## Films with (001) faces: minimum direct gap, ionisation energy and electron affinity

For 11 films with (001) faces, minimum direct gap, ionisation energy and electron affinity were computed at the HSE06 level with VASP, as listed below. All geometries come from a prior relaxation with r2SCAN.

```
crystal      crystal structure    film  minimum direct gap (eV)  ionisation energy (eV)  electron affinity (eV)
SnSe(001)            rock salt  15.0 Å                    0.369                    4.11                    3.75
GaAs(001)                 Pa-3  10.4 Å                    1.227                    5.14                    3.91
PbO2(001)               rutile   6.8 Å                    1.274                    8.02                    6.75
PbSe(001)            rock salt   9.4 Å                    1.299                    4.85                    3.55
RuS2(001)                 Pa-3   8.4 Å                    1.962                    5.68                    3.74
CdO(001)             rock salt  14.1 Å                    2.321                    5.71                    4.76
Cu2S(001)             P4_32_12   7.8 Å                    2.437                    5.39                    3.30
NaIO4(001)              I4_1/a  11.7 Å                    4.037                    9.59                    5.55
TiGeO4(001)             P2_1/c   4.9 Å                    4.159                    8.16                    4.08
KTcO4(001)              I4_1/a   9.4 Å                    4.836                    8.76                    3.92
MgH2(001)               rutile  13.5 Å                    4.912                    6.08                    1.66
```

Where the ionisation energy is higher, the minimum direct gap is usually larger too. PbO2(001) and Cu2S(001) go against this: PbO2(001) has the higher ionisation energy (8.02 eV against 5.39 eV), yet its minimum direct gap is smaller, 1.274 eV against 2.437 eV. NaIO4(001) and MgH2(001) also go against the tendency. The ionisation energy of NaIO4(001) is higher, 9.59 eV compared with 6.08 eV, while the minimum direct gap of NaIO4(001) is smaller, 4.037 eV compared with 4.912 eV for MgH2(001). Averaged over the 5 crystals that contain oxygen, the ionisation energy is 8.05 eV. The remaining entries average 5.21 eV.